# Calculated densities of states near the Fermi level of crystals of four elements

For 12 crystals of four elements, the table gives the densities of states near the Fermi level as calculated with LAK in VASP. Before the calculations, each structure was relaxed with r2SCAN. The column of mean atomic mass comes from the formula, not from the calculations.

```
crystal     structure  mean atomic mass (u)  DOS within 0.2 eV of the Fermi level (states/eV per atom)
Ti2Mo2SiGe       P4mm                 64.72                                                       0.59
SnGeSiC          P3m1                 57.86                                                       0.02
TiTa2VSi4        Pmm2                 71.63                                                       0.38
TiTa2W2C5      I4/mmm                 83.75                                                       0.36
ZrSi3Ge2C2         Pm                 43.10                                                       0.06
TaAlW5Mo          R3m                152.89                                                       0.59
CuAuSnBi         P3m1                147.05                                                       0.42
ZrHf2TiSi4       Pmm2                 76.05                                                       0.39
Ni2PtIrSi4         Pm                 77.13                                                       0.26
Al4TeSeO4        Cmmm                 37.85                                                       0.12
Ta3NbSiC3        Immm                 87.48                                                       0.40
TiTa2Nb2N5      P-6m2                 66.56                                                       0.29
```

The crystals with a higher mean atomic mass mostly also have a higher density of states near the Fermi level. Compared with Ti2Mo2SiGe, TiTa2W2C5 has the higher mean atomic mass (83.75 u against 64.72 u), yet its density of states near the Fermi level is lower, at 0.36 states/eV per atom against 0.59 states/eV per atom. The 4 crystals that contain carbon have a mean density of states near the Fermi level of 0.21 states/eV per atom, the others one of 0.38 states/eV per atom.